## Calculated values: minimum direct gap and ionisation energy of films that contain lithium

The table lists the minimum direct gap and ionisation energy of 11 films that contain lithium, calculated with PBEsol in VASP 6.6.1.

```
crystal	crystal structure	film	minimum direct gap (eV)	ionisation energy (eV)
Li4NF(001)	I4_1/a	4.9 Å	0.83	2.5
LiInSn(110)	half-Heusler	4.7 Å	0.65	3.7
Li9BiSb2(001)	Immm	20.8 Å	0.71	3.8
Li4PC2N3(110)	Amm2	4.0 Å	3.37	4.9
LiAgCl2(110)	P4/mmm	5.3 Å	2.70	5.4
Li2SiO3(110)	Cmc2_1	4.7 Å	3.94	5.7
Li2In2SeS3(11-20)	–	8 Å, Se at the surface	2.34	6.2
NaLiCl2(11-20)	R-3m	11.3 Å	4.75	6.4
LiCl(110)	–	7 Å, Li at the surface	5.17	6.8
Li2PtF6(001)	P4_2/mnm	9.2 Å	2.40	6.9
LiF(001)	rock salt	4.0 Å	6.99	7.7
```

Where the minimum direct gap is larger, the ionisation energy is usually higher too. One departure from the trend concerns Li4PC2N3(110) and Li2In2SeS3(11-20). The minimum direct gap is 3.37 eV for Li4PC2N3(110) and 2.34 eV for Li2In2SeS3(11-20), while the ionisation energy is 4.9 eV and 6.2 eV respectively, so the ionisation energy of Li4PC2N3(110) is lower. Likewise, Li2SiO3(110) and Li2PtF6(001) do not follow the pattern. With 3.94 eV, Li2SiO3(110) has the larger minimum direct gap of the two, compared with 2.40 eV for Li2PtF6(001), yet the ionisation energy of Li2SiO3(110) (5.7 eV) is lower than that of Li2PtF6(001) (6.9 eV). Of all entries, the largest minimum direct gap belongs to LiF(001) (6.99 eV) and the smallest minimum direct gap to LiInSn(110) (0.65 eV).